Here we turn to 12 crystals of space group R3m that contain phosphorus. Their minimum direct gaps, as listed in the table, come from calculations with PBEsol performed in VASP 6.6.1. The structures used here are those obtained from a preceding relaxation with PBE. As for the mean atomic mass, it follows from the formula alone and is not a product of the calculations.

| crystal | mean atomic mass (u) | minimum direct gap (eV) |
|---|---|---|
| B2PN | 16.65 | 1.3 |
| Al5AsP4 | 33.37 | 2.2 |
| ScAlP2 | 33.47 | 1.8 |
| Al5As2P3 | 37.77 | 2.1 |
| Al2Ga3P5 | 41.80 | 1.6 |
| Al5Sb2P3 | 47.14 | 0.4 |
| Al2GaIn2P5 | 50.82 | 0.9 |
| Al4GaAs4P | 50.83 | 1.2 |
| Ga5AsP4 | 54.74 | 1.0 |
| Al2In3P5 | 55.33 | 1.1 |
| AlInAsP | 61.92 | 0.6 |
| AlIn4P5 | 64.11 | 0.7 |

Within this set, Al5AsP4 shows the largest minimum direct gap and Al5Sb2P3 the smallest. The table shows a general tendency for the mean atomic mass to decrease with increasing minimum direct gap, even if individual crystals depart from it. The tendency is not without exceptions. Thus Al2In3P5 has a larger minimum direct gap than Al5Sb2P3 (1.1 eV against 0.4 eV), yet its mean atomic mass is higher: 55.33 u compared with 47.14 u. A further exception is provided by Al5As2P3 and B2PN. Although Al5As2P3 has the larger minimum direct gap (2.1 eV against 1.3 eV), its mean atomic mass is higher than that of B2PN (37.77 u against 16.65 u). Taken together, the 4 crystals that contain indium reach a mean minimum direct gap of 0.8 eV. For the remaining crystals the mean is 1.4 eV.